## Mean nearest-neighbour distance and density of states near the Fermi level of crystals of two elements

Below are 9 crystals of two elements. For each one, the table shows the mean nearest-neighbour distance and density of states near the Fermi level that come out of our MS1 calculations in VASP.

| crystal | structure | mean nearest-neighbour distance (Å) | DOS within 0.2 eV of the Fermi level (states/eV per atom) |
|---|---|---|---|
| Hf3Ga2 | P4/mbm | 2.675 | 1.02 |
| FeNi | P4/mmm | 2.489 | 0.60 |
| MoP | NiAs type | 2.454 | 0.41 |
| MoP | Pnma | 2.459 | 0.43 |
| TaC | rock salt | 2.226 | 0.30 |
| NiMo | Pmma | 2.575 | 0.84 |
| CdPd | CsCl type | 2.800 | 0.40 |
| BaSi2 | CdI2 type | 2.736 | 0.22 |
| ZrAs | R3m | 2.697 | 0.24 |

We find no clear link between mean nearest-neighbour distance and density of states near the Fermi level across this table. The density of states near the Fermi level runs from 0.22 states/eV per atom for BaSi2 up to 1.02 states/eV per atom for Hf3Ga2.